### Values of densities of states near the Fermi level in a set of crystals of three elements

The table lists the densities of states near the Fermi level of 10 crystals of three elements, calculated with r2SCAN in GPAW. The mean atomic mass was obtained from the formula of each crystal, not calculated.

| crystal | mean atomic mass (u) | DOS within 0.2 eV of the Fermi level (states/eV per atom) |
|---|---|---|
| PtRuW2 (Pmm2) | 166 | 0.7 |
| Ta4Nb2N3 (Cm) | 106 | 0.3 |
| In2BSb3 (Imm2) | 101 | 0.0 |
| NiPtGe2 (Pmc2_1) | 100 | 0.3 |
| LuGa2Ni2 (I4/mmm) | 86 | 0.7 |
| SrLaGa8 (C2/m) | 78 | 0.3 |
| AlNiCu (half-Heusler) | 50 | 0.5 |
| TiMoS3 (P2_1/m) | 48 | 0.4 |
| SiGeC (Ima2) | 38 | 0.3 |
| Si5Ge2C3 (Imm2) | 32 | 0.1 |

Compared across the table, density of states near the Fermi level and mean atomic mass follow no evident pattern. The 3 crystals that contain nickel have a mean density of states near the Fermi level of 0.5 states/eV per atom, the others one of 0.3 states/eV per atom.